### Calculated maximum gap near the Fermi level and outward shift of the neighbours of point defects in crystals that contain germanium

The following table covers 10 point defects in crystals that contain germanium. Their maximum gap near the Fermi level and outward shift of the neighbours are not measured values but results of GFN1-xTB calculations that I carried out with tblite.

| crystal | crystal structure | defect | max. gap near the Fermi level (eV) | mean outward shift of neighbours (Å) |
|---|---|---|---|---|
| Si5GeN8 | R-3m | Si vacancy (4-fold site), cell of 27 atoms | 2.09 | 0.25 |
| Si4GeC5 | I-4m2 | Si-on-Ge antisite, cell of 50 atoms | 2.02 | -0.07 |
| GeC3 | P-4m2 | Ge vacancy, cell of 31 atoms | 1.88 | -0.28 |
| Si2GeSnC4 | Pm | Ge-on-Sn antisite, cell of 32 atoms | 1.81 | -0.11 |
| Si7Ge3 | Cm | Ge-on-Si antisite (site 4 of 7), cell of 30 atoms | 0.38 | 0.05 |
| SiGe2 | P3m1 | Si-on-Ge antisite (site 3 of 8), cell of 36 atoms | 0.33 | -0.03 |
| Si3Ge2 | R3m | Si-on-Ge antisite (site 1 of 4), cell of 40 atoms | 0.33 | -0.05 |
| Si5Ge6Sn | Cm | Si vacancy (site 2 of 5), cell of 35 atoms | 0.29 | -0.09 |
| SiGe | R3m | Ge-on-Si antisite (next to 1 Ge and 3 Si), +2.4% biaxial strain in the (0001) plane, cell of 32 atoms | 0.24 | 0.04 |
| SiGe3 | P3m1 | Si-on-Ge antisite (next to 3 Ge and 1 Si), cell of 36 atoms | 0.21 | -0.03 |

At 2.09 eV, the maximum gap near the Fermi level of the Si vacancy in Si5GeN8 is the largest in the set. The smallest maximum gap near the Fermi level belongs to the Si-on-Ge antisite in SiGe3, with 0.21 eV. No clear trend links the maximum gaps near the Fermi level in the table to the outward shifts of the neighbours. Of the crystals in the table, 3 contain carbon. Their mean maximum gap near the Fermi level is 1.90 eV, compared with 0.55 eV for the remaining ones.